This table contains 7 films that contain cobalt together with their density of states near the Fermi level and maximum atomic spin moment, each calculated with LDA as implemented in GPAW 26.7.0. All crystal structures were relaxed beforehand with PBEsol.

| crystal | crystal structure | film | DOS within 0.2 eV of the Fermi level (states/eV per atom) | max. spin moment of an atom (μB) |
|---|---|---|---|---|
| Co3Cu(001) | – | 8 Å, Cu at the surface | 1.153 | 1.630 |
| CoRu(001) | – | 8 Å, Ru at the surface | 1.760 | 1.596 |
| CoRh(10-10) | R-3m | 3.8 Å | 1.687 | 1.880 |
| CoCu5Pt(010) | Cm | 6.5 Å | 0.750 | 1.647 |
| AlCoCuW(110) | P4mm | 5.9 Å | 1.070 | 0.492 |
| CoCu(10-10) | P-3m1 | 4.3 Å | 0.870 | 1.696 |
| Co4SiGe(010) | P2_1/m | 3.7 Å | 1.306 | 1.277 |

The maximum atomic spin moment and the density of states near the Fermi level show no systematic relation here. The largest maximum atomic spin moment in the table is found for CoRh(10-10), with 1.880 μB. The smallest maximum atomic spin moment is that of AlCoCuW(110), with 0.492 μB.